The band gaps of 7 crystals of space group Pmc2_1 were computed in VASP at the r2SCAN level and are listed here. The geometries used here were relaxed with rev-vdW-DF2 in an earlier step. The mean atomic mass column is derived from each formula rather than computed.

| crystal | band gap (eV) | mean atomic mass (u) |
|---|---|---|
| GeSnTeSe | 0.5 | 99 |
| GeSnS2 | 1.1 | 64 |
| GeSnSe2 | 0.9 | 87 |
| WMoO6 | 1.6 | 47 |
| Sn2SeS | 0.8 | 87 |
| GeSnTeS | 0.3 | 88 |
| Ge4Se3S | 1.0 | 70 |

Crystals with a larger band gap mostly have a lower mean atomic mass. The tendency fails for GeSnTeSe and GeSnTeS. Although GeSnTeSe has the larger band gap, 0.5 eV against 0.3 eV, its mean atomic mass of 99 u is higher than the 88 u of GeSnTeS. At 1.6 eV, the band gap of WMoO6 is the largest in the set, and at 0.3 eV, that of GeSnTeS is the smallest.